Band gaps across a set of crystals of space group R3 that contain sulfur

Calculations with HSE06@PBE in GPAW 26.7.0 provide the band gaps of the 11 crystals of space group R3 that contain sulfur gathered in the table below. Before these calculations were made, the structures had been relaxed with a different method, r2SCAN. Unlike the other columns, the mean atomic mass requires no calculation of this kind, since it is fixed by the formula alone.

```
crystal    band gap (eV)  mean atomic mass (u)
Na2TaNbS6           1.98                    51
Ag3SBr              1.49                    87
Cd3Se2S             1.51                    88
Ag6AsPS6            1.95                    68
Cd3SeS2             1.73                    80
Ag3SCl              1.58                    78
Al2Hg3S6            2.04                    77
Zn3SeS2             2.87                    57
Ag3SI               1.38                    97
Zn3Al2S6            3.71                    40
Li2ZrSO6            4.89                    23
```

Of the crystals listed, Li2ZrSO6 has the largest band gap, 4.89 eV, and Ag3SI the smallest, at 1.38 eV. The band gap broadly moves against the mean atomic mass, so that crystals whose mean atomic mass is higher tend to have a band gap that is smaller. A departure from this tendency is seen for Cd3Se2S and Ag3SBr. Of the two, Cd3Se2S has the higher mean atomic mass, 88 u compared with 87 u, whereas its band gap, 1.51 eV, is larger than the 1.49 eV of Ag3SBr. In the series Ag3SCl 1.58 eV, Ag3SBr 1.49 eV, Ag3SI 1.38 eV, where only one element changes as one moves down a group of the periodic table, the band gap falls at each step. Grouping the crystals shows a mean band gap of 1.60 eV for the 4 that contain silver, set against 2.68 eV for all the others.